Calculated values of Young's modulus, minimum optical phonon frequency and bulk modulus are given for 13 crystals of three elements. The calculations used PET-OMat-S in UPET 0.3.1. Mean atomic masses are given for reference and follow from the formulae.

```
crystal            Young's modulus (GPa)  min. optical phonon at Γ (cm⁻¹)  mean atomic mass (u)  bulk modulus (GPa)
TcWO6 (P4/mmm)                    304.66                            -97.0                    47              210.75
NaCuCl2 (P4/mmm)                   37.82                            -95.9                    39               37.54
NbCr4N5 (Immm)                    290.14                            -71.1                    37              219.75
In2Co3Te2 (R-3m)                  100.62                            -25.6                    95               71.03
V3Al3As8 (R3)                      34.11                             49.5                    60               49.19
Sn4Se3S5 (Cm)                      59.00                             57.7                    73               34.60
VPt2Si (P2_1/m)                   113.61                             66.1                   117              139.83
Co6NiCu (Pm)                      220.57                             91.5                    59              180.70
Fe3Ni8Pt (Pmmm)                   235.61                             93.7                    69              162.60
Mn2Fe5Ni (Amm2)                   170.99                            128.1                    56              162.66
Si4GeC5 (P3m1)                    405.78                            131.1                    25              199.83
MnAl2Ni3 (P4/mmm)                 140.60                            137.6                    47              154.16
Mn3CoB4 (Pm)                      391.51                            203.4                    33              248.40
```

Values of bulk modulus range from 34.60 GPa for Sn4Se3S5 to 248.40 GPa for Mn3CoB4. Where the Young's modulus is higher, the bulk modulus is mostly higher too. For Sn4Se3S5 and V3Al3As8 the order is different: Sn4Se3S5 has the higher Young's modulus (59.00 GPa versus 34.11 GPa), while its bulk modulus (34.60 GPa) is lower than that of V3Al3As8 (49.19 GPa).

The table gives phonon frequencies. Imaginary frequencies appear as negative values and show that the structure is not stable in this form.